Below are the surface energy and mean nearest-neighbour distance of 12 films that contain scandium. All values were calculated at the PET-OMat-S level with UPET.

| crystal | crystal structure | film | surface energy (J/m²) | mean nearest-neighbour distance (Å) |
|---|---|---|---|---|
| ScSnSe2I(100) | I-4m2 | 9.0 Å | 0.137 | 2.67 |
| Sc5As4Se(110) | I4/m | 6.0 Å | 1.101 | 2.62 |
| ScNiSb(110) | half-Heusler | 12.8 Å | 1.330 | 2.58 |
| ScCoTe(110) | half-Heusler | 10.7 Å | 1.073 | 2.53 |
| ScNi2Si2(100) | I4/mmm | 3.8 Å | 1.718 | 2.31 |
| YScN2(110) | P4/mmm | 4.7 Å | 0.883 | 2.19 |
| YSc3In2N6(100) | C2/m | 9.8 Å | 1.923 | 2.15 |
| Sc4AlInN6(010) | C2/m | 4.7 Å | 2.724 | 2.13 |
| Sc4AlN5(100) | I4/m | 6.9 Å | 1.474 | 2.06 |
| YSc2N3(10-10) | P-3m1 | 5.6 Å | 2.649 | 2.04 |
| ScAl2InN4(11-20) | P3m1 | 5.0 Å | 1.498 | 1.91 |
| Sc3CoC4(010) | Immm | 10.7 Å | 2.076 | 1.83 |

The surface energy and the mean nearest-neighbour distance broadly move in opposite directions. Crystals with a higher surface energy mostly have a smaller mean nearest-neighbour distance. Compare ScNiSb(110) with YScN2(110). The surface energy is 1.330 J/m² for ScNiSb(110) and 0.883 J/m² for YScN2(110), so it is higher for ScNiSb(110), yet the mean nearest-neighbour distance of ScNiSb(110), 2.58 Å, is larger than the 2.19 Å of YScN2(110). Likewise, Sc4AlInN6(010) has a higher surface energy than ScAl2InN4(11-20) (2.724 J/m² compared with 1.498 J/m²), while the mean nearest-neighbour distance of Sc4AlInN6(010), 2.13 Å, is larger than the 1.91 Å found for ScAl2InN4(11-20). The 3 crystals that contain indium have a mean surface energy of 2.048 J/m², against 1.382 J/m² for the others.